Calculations with PET-OMat-S in UPET 0.3.1 supply the mean nearest-neighbour distance, elastic constant C11, transverse speed of sound and elastic constant C33 of 6 crystals of space group P4/mmm that contain bromine, which the following table sets side by side.

| crystal | mean nearest-neighbour distance (Å) | C11 (GPa) | transverse speed of sound (km/s) | C33 (GPa) |
|---|---|---|---|---|
| CsSnBrCl2 | 3.0764 | 47.1 | 1.6 | 43.91 |
| K3BaSe2Br | 3.2887 | 44.0 | 1.7 | 50.10 |
| Li2IBr | 2.8777 | 42.3 | 1.9 | 37.34 |
| Cs2MgPbBr6 | 3.0132 | 41.5 | 1.4 | 41.60 |
| Cs2ZnPbBr6 | 2.9654 | 39.0 | 1.3 | 39.92 |
| Cs2HgPbBr6 | 3.0932 | 38.4 | 1.3 | 39.32 |

On average, the transverse speed of sound comes to 1.3 km/s for the 3 crystals that contain lead and to 1.7 km/s for the rest. Crystals with a higher elastic constant C11 mostly have a higher transverse speed of sound as well. Compare CsSnBrCl2 with Li2IBr. The elastic constant C11 is higher for CsSnBrCl2, 47.1 GPa against 42.3 GPa, and still the transverse speed of sound of CsSnBrCl2 is lower: 1.6 km/s against 1.9 km/s.